## Crystals that contain iridium and their elastic constant C33, formation energy and transverse speed of sound

For 8 crystals that contain iridium, the elastic constant C33, formation energy and transverse speed of sound were calculated with SevenNet-l3i5, using SevenNet, and the results are collected in the following table.

| crystal | structure | C33 (GPa) | formation energy (eV/atom) | transverse speed of sound (km/s) |
|---|---|---|---|---|
| IrPb | P6/mmm | 135.11 | 0.246 | 1.4 |
| PtRhIr2 | I4/mmm | 397.09 | 0.008 | 2.3 |
| IrRu5 | R32 | 492.12 | −0.031 | 2.6 |
| AlCuIrRu | P4mm | 246.60 | −0.176 | 2.3 |
| CoIrSi | P6_3/mmc | 457.66 | −0.370 | 2.4 |
| Ni6IrRuSi6Ge2 | R3 | 193.90 | −0.444 | 2.0 |
| NbRhIr2 | P4/mmm | 372.98 | −0.552 | 2.4 |
| Ti2MnIr | P4/mmm | 210.85 | −0.671 | 2.3 |

In general, a higher elastic constant C33 goes together with a higher transverse speed of sound. An exception is PtRhIr2. Its elastic constant C33 of 397.09 GPa exceeds the 372.98 GPa of NbRhIr2, but its transverse speed of sound, 2.3 km/s, is lower than that of NbRhIr2, 2.4 km/s. IrRu5 shows the highest transverse speed of sound in the table (2.6 km/s), while the lowest belongs to IrPb (1.4 km/s).